Table 1 lists the gap between filled and empty levels, outward shift of the neighbours and defect formation energy of 10 oxygen vacancies. I calculated all values with PBEsol in VASP 6.6.1.

```
crystal    crystal structure                                               defect  gap between filled and empty levels (eV)  mean outward shift of neighbours (Å)  defect formation energy (eV)
Al2AsPO8                 I-4            O vacancy (site 4 of 4), cell of 23 atoms                                      4.60                                 -0.25                         3.118
TiGeO4                I4_1/a                          O vacancy, cell of 23 atoms                                      1.47                                 -0.09                         3.478
InCuO2                  R-3m                          O vacancy, cell of 27 atoms                                      1.19                                 -0.41                         3.777
ZnO              zinc blende                          O vacancy, cell of 31 atoms                                      1.82                                 -0.21                         3.790
Ba2ZrSnO6              Fm-3m                          O vacancy, cell of 39 atoms                                      2.49                                 -0.13                         4.732
MgScGaO4                 R3m  O vacancy (next to 1 Ga and 3 Sc), cell of 27 atoms                                      2.26                                 -0.12                         4.903
Si2N2O                Cmc2_1                          O vacancy, cell of 29 atoms                                      4.31                                 -0.25                         5.619
Zr2HfTiO8              P-42m            O vacancy (3-fold site), cell of 23 atoms                                      0.25                                 -0.01                         5.943
YTaO4                   P2/c            O vacancy (4-fold site), cell of 23 atoms                                      1.16                                 -0.03                         6.059
MgZnO2                  P3m1           O vacancy (next to 4 Mg), cell of 31 atoms                                      0.43                                  0.01                         6.154
```

The gap between filled and empty levels and the outward shift of the neighbours broadly run against each other in this table. A larger gap between filled and empty levels usually comes with a smaller outward shift of the neighbours. An exception is the O vacancy in Ba2ZrSnO6: its gap between filled and empty levels of 2.49 eV is larger than that of the O vacancy in InCuO2 (1.19 eV), but its outward shift of the neighbours is larger, -0.13 Å compared with -0.41 Å. The outward shift of the neighbours ranges from -0.41 Å for the O vacancy in InCuO2 to 0.01 Å for the O vacancy in MgZnO2.